### Computed effective electron mass, formation energy and effective hole mass of crystals that contain nitrogen

VASP was used to compute the effective electron mass, formation energy and effective hole mass of 10 crystals that contain nitrogen with PBEsol. The table collects the results.

```
crystal,electron mass (mₑ),formation energy (eV/atom),hole mass (mₑ)
Na6I3N (Fm-3m),0.196,-0.7436,3.661
La2I2NCl (P-4m2),0.637,-1.4255,1.624
SrTaNO2 (I4/mcm),0.442,-2.4853,0.371
Al5C3N (P6_3mc),0.341,-0.3759,0.865
Al2GaP2N (Cm),0.358,-0.6154,0.470
Ga5In3N8 (Pm),0.095,-0.3717,0.263
SiBPN4 (R3),1.556,-0.9581,1.141
YAlGa2N4 (C2/m),0.342,-0.8033,0.598
BaSr3Si4N8 (Cm),0.416,-1.3096,0.820
AlGa2BN4 (R3m),0.405,-0.7726,0.543
```

At the top for formation energy stands Ga5In3N8, with −0.3717 eV/atom. At the bottom stands SrTaNO2, with −2.4853 eV/atom. Sort the crystals by formation energy, and the effective electron mass mostly falls as you go.

Not every crystal fits. SiBPN4 has a higher formation energy than SrTaNO2, −0.9581 eV/atom against −2.4853 eV/atom. Yet its effective electron mass is larger, 1.556 mₑ against 0.442 mₑ. Split the table in two. The 4 crystals that contain gallium average −0.6407 eV/atom in formation energy, the rest −1.2163 eV/atom.